### Calculated density of states near the Fermi level and defect formation energy of titanium vacancies

Listed below are the density of states near the Fermi level and defect formation energy of 15 titanium vacancies, as calculated with PBEsol in the unnamed plane-wave code.

| crystal | crystal structure | defect | DOS within 0.4 eV of the Fermi level (states/eV per atom) | defect formation energy (eV) |
|---|---|---|---|---|
| TiTaNb2C4 | P2/m | Ti vacancy, cell of 31 atoms | 0.291 | 6.11 |
| Zr2Ti3 | Cm | Ti vacancy (site 4 of 6), cell of 29 atoms | 1.323 | 1.90 |
| ZrTiSiGe | Pm | Ti vacancy (site 4 of 4), cell of 31 atoms | 0.443 | 2.68 |
| HfTi2WO8 | Cmm2 | Ti vacancy (site 2 of 2), cell of 23 atoms | 0.000 | 3.65 |
| ZrHfTi4N6 | C2/m | Ti vacancy (site 1 of 2), cell of 23 atoms | 0.335 | 3.84 |
| TiZnTe4 | P2/m | Ti vacancy, cell of 23 atoms | 0.499 | 2.90 |
| ZrHf3Ti4Si8 | Pm | Ti vacancy (site 1 of 4), cell of 31 atoms | 0.439 | 3.52 |
| Ti3CN2 | C2/m | Ti vacancy (site 3 of 4), cell of 35 atoms | 0.286 | 5.70 |
| Ti3W3C5 | Cm | Ti vacancy (site 1 of 2), cell of 32 atoms | 0.327 | 5.22 |
| ZrTi2Ga4 | I4/mmm | Ti vacancy, cell of 27 atoms | 0.682 | 2.28 |
| Ti2NbAl9 | C2/m | Ti vacancy, cell of 35 atoms | 0.361 | 2.50 |
| TiVGe4 | F222 | Ti vacancy, cell of 35 atoms | 0.456 | 2.69 |
| Ti5Ga4 | P6_3/mcm | Ti vacancy (14-fold site), cell of 35 atoms | 1.020 | 1.80 |
| ZrTi4N5 | C2/m | Ti vacancy (site 1 of 2), cell of 29 atoms | 0.310 | 3.37 |
| HfTi2N3 | P-3m1 | Ti vacancy, cell of 23 atoms | 0.332 | 3.70 |

The highest defect formation energy in the table belongs to the Ti vacancy in TiTaNb2C4, at 6.11 eV, and the lowest to the Ti vacancy in Ti5Ga4, at 1.80 eV. A higher defect formation energy usually comes with a lower density of states near the Fermi level in this table, with some exceptions.

Not every pair follows this. The Ti vacancy in ZrHfTi4N6 has a higher defect formation energy than the Ti vacancy in ZrTi4N5, 3.84 eV against 3.37 eV, yet its density of states near the Fermi level is higher: 0.335 states/eV per atom against 0.310 states/eV per atom. A mean defect formation energy of 5.68 eV is found for the 3 crystals that contain carbon, and one of 2.90 eV for all others.